For 18 crystals that contain oxygen, the density, formation energy and mean nearest-neighbour distance were calculated with SevenNet-0, using SevenNet 0.13.0, and are given in the following table. The mean atomic mass is determined by the formula alone and requires no calculation.

| crystal | structure | density (g/cm³) | mean atomic mass (u) | formation energy (eV/atom) | mean nearest-neighbour distance (Å) |
|---|---|---|---|---|---|
| Mg6ZnO7 | R-3m | 3.9 | 23.09 | -2.53 | 2.1278 |
| TiO | C2/m | 4.9 | 31.93 | -2.48 | 2.0369 |
| Sn2CO6 | C222 | 3.7 | 38.38 | -1.15 | 1.6437 |
| La2YAl3O9 | Cmmm | 6.1 | 39.44 | -3.30 | 2.0372 |
| LiTe2O6 | Fd-3m | 4.2 | 39.79 | -1.02 | 2.1197 |
| Ca3Ta2O8 | R-3m | 5.2 | 46.93 | -2.97 | 1.9656 |
| Ba3BPO7 | P6_3mc | 4.6 | 47.15 | -2.87 | 1.7950 |
| RbTe2O6 | Fd-3m | 5.0 | 48.52 | -1.22 | 2.1349 |
| MgCd2O3 | Cm | 5.4 | 49.52 | -1.55 | 2.0910 |
| AlBiO4 | P-42_1m | 7.0 | 49.99 | -1.59 | 1.9669 |
| LuYMgO4 | I4mm | 7.0 | 50.31 | -3.09 | 2.0196 |
| ZrHf2TiO8 | P1 | 7.5 | 52.01 | -3.39 | 2.0043 |
| Cd2CuGeO4 | Cm | 6.2 | 53.12 | -0.92 | 1.9976 |
| SrLa2Cu2O6 | I4/mmm | 6.5 | 53.50 | -2.31 | 2.1354 |
| Nb4CO3 | Pmmm | 7.7 | 53.95 | -1.17 | 2.1851 |
| GaCd2AgO4 | Aem2 | 6.2 | 58.30 | -1.10 | 2.0171 |
| BaCaSn4Pb2O12 | P4/mmm | 7.4 | 62.93 | -1.78 | 2.2311 |
| Ba2TaBiO6 | P4/mmm | 7.7 | 76.06 | -2.44 | 2.2698 |

The density and the mean atomic mass tend to rise together across the table. Of ZrHf2TiO8 and GaCd2AgO4, it is ZrHf2TiO8 that has the higher density (7.5 g/cm³, against 6.2 g/cm³ for GaCd2AgO4). Its mean atomic mass, however, is lower: 52.01 u against 58.30 u. That GaCd2AgO4 is less dense than ZrHf2TiO8, even with heavier atoms, is explained by the volumes per atom: 15.648 Å³ for GaCd2AgO4 and 11.575 Å³ for ZrHf2TiO8.